This table contains calculated values of the band gap and mean nearest-neighbour distance for 10 sheets that contain tellurium. The calculations were made with r2SCAN in VASP.

```
crystal         band gap (eV)  mean nearest-neighbour distance (Å)
AlGaTe2                  1.64                                2.566
InSbTeSe2                0.46                                2.852
TaMoTe3Se                0.00                                2.658
Bi3SbAs2Te6Se3           0.67                                2.871
Ge3TeSeS4                0.43                                2.444
TaMoTe4                  0.00                                2.747
InGeBiTe4                0.59                                2.975
Hf4TeS7                  1.09                                2.562
InSnBiTe4                0.44                                3.046
Sn3TeSeS4                1.31                                2.621
```

The mean nearest-neighbour distance and the band gap do not appear to be related in any clear way here.